# Summary of volume per atom, maximum atomic spin moment and formation energy for crystals of space group P4/nmm

Calculations with PBE+U in VASP were carried out for 17 crystals of space group P4/nmm, and the resulting volume per atom, maximum atomic spin moment and formation energy are collected below. Mean atomic masses are given for reference and were obtained from the formulae, not from the calculations.

```
crystal      volume per atom (Å³)  max. spin moment of an atom (μB)  formation energy (eV/atom)  mean atomic mass (u)
Li2NiOF2                      8.8                               1.8                       -2.51                    21
Ni2AgSbO4                    15.7                               1.8                       -1.06                    51
CsRbV2F8                     17.4                               1.9                       -3.22                    39
CsKV2F8                      16.4                               1.9                       -3.23                    35
CsRbNi2F8                    15.7                               2.3                       -2.35                    41
CsKCo2F8                     16.2                               3.2                       -2.56                    37
Ca2MnO3F                     13.0                               3.8                       -3.01                    29
Sr2MnO3F                     14.4                               3.8                       -3.00                    42
Ba2MnO3F                     16.2                               3.9                       -2.95                    57
EuCo4Ni6Si2                  12.2                               6.6                       -0.20                    61
EuPdRhGe2                    19.4                               6.7                       -0.73                   101
EuIr2Pb2                     24.4                               6.7                       -0.04                   190
EuCdAu2Ge                    23.6                               6.8                       -0.40                   146
GdAuSbAs                     23.0                               6.9                       -0.68                   138
GdPd3P                       17.9                               6.9                       -0.88                   101
GdPdRhSi2                    17.2                               6.9                       -0.96                    85
GdRhSb2                      23.5                               6.9                       -0.77                   126
```

- The mean atomic mass and the formation energy tend to rise together, with a higher mean atomic mass usually accompanied by a higher formation energy.
- An exception is seen for CsRbV2F8 and Li2NiOF2: CsRbV2F8 has the higher mean atomic mass of the two (39 u against 21 u), yet its formation energy is lower (-3.22 eV/atom against -2.51 eV/atom).
- Another exception is given by GdRhSb2 and EuCo4Ni6Si2. Although GdRhSb2 has a higher mean atomic mass than EuCo4Ni6Si2, 126 u versus 61 u, a formation energy of -0.77 eV/atom is computed for it, which is lower than the -0.20 eV/atom of EuCo4Ni6Si2.
- For EuIr2Pb2, a formation energy of -0.04 eV/atom is obtained, the highest in the table. The lowest, -3.23 eV/atom, is obtained for CsKV2F8.
- The series Ca2MnO3F -3.01 eV/atom, Sr2MnO3F -3.00 eV/atom, Ba2MnO3F -2.95 eV/atom, in which one element is exchanged down its group, shows the formation energy rising at each step.